Elastic constant C44 and density of crystals that contain oxygen

The elastic constant C44 and density of 16 crystals that contain oxygen are listed in the table below. All values were calculated at the SevenNet-l3i5 level with SevenNet 0.13.0.

| crystal | structure | C44 (GPa) | density (g/cm³) |
|---|---|---|---|
| Ti2SnPb3O9 | P4mm | 4 | 7.469 |
| Ti2RuBiO6 | R3 | 44 | 7.143 |
| CdSbO3 | R3 | 27 | 6.629 |
| YCd4PO4 | P4/mmm | 20 | 6.211 |
| Zn3TeO6 | R3 | 24 | 6.194 |
| ScHfTiCuO6 | R3 | 41 | 6.082 |
| CdCu2O3 | P3m1 | 8 | 5.910 |
| Ba2MnCdO4 | P4/mmm | 21 | 5.867 |
| Sr2NbAsO6 | P4/mmm | 51 | 5.354 |
| ScZn4InO7 | P6_3/mmc | 42 | 5.295 |
| Sr2MnAlO6 | P4/mmm | 82 | 5.115 |
| Sc2CdSnO6 | P-6m2 | 47 | 5.088 |
| TiAl2GaO6 | R3 | 84 | 4.624 |
| Sc4Se3O3 | R32 | 34 | 4.405 |
| Mg2TiGeO6 | R3 | 70 | 4.262 |
| VAl3O6 | R-3 | 95 | 4.093 |

Among the crystals considered, Ti2SnPb3O9 has the highest density, at 7.469 g/cm³, while the lowest density, 4.093 g/cm³, is obtained for VAl3O6. In most cases, the density is lower where the elastic constant C44 is higher. A deviation is observed for Ti2RuBiO6 compared with Ba2MnCdO4. Its elastic constant C44 is higher (44 GPa against 21 GPa), but its density (7.143 g/cm³) is higher than that of Ba2MnCdO4 (5.867 g/cm³). A further exception is found for Sr2NbAsO6 and Sc4Se3O3. Although the elastic constant C44 of Sr2NbAsO6 is higher (51 GPa against 34 GPa), its density is higher (5.354 g/cm³ against 4.405 g/cm³).